### Crystals that contain iron: volume per atom and formation energy

None of the numbers in this table were measured. They are the volume per atom and formation energy of 8 crystals that contain iron, computed with SevenNet-l3i5 in SevenNet.

```
crystal     structure  volume per atom (Å³)  formation energy (eV/atom)
Li4Fe3MoP4       Amm2                14.183                      -0.631
FeRuSiP            Pm                12.506                      -0.588
Fe5SiB2        I4/mcm                 9.791                      -0.430
Ta6Fe7           R-3m                14.046                      -0.250
FeCo3Ge          Cmcm                11.508                      -0.184
Fe3Co2Ni       P4/mmm                11.474                      -0.117
FeCoNi3Pt3      P-4m2                12.688                      -0.114
FeNiPt2          P2/m                13.824                      -0.099
```

In this table, the formation energy and the volume per atom show no clear relation to each other. Of all the crystals in the table, Li4Fe3MoP4 has the largest volume per atom, at 14.183 Å³, and Fe5SiB2 has the smallest, at 9.791 Å³.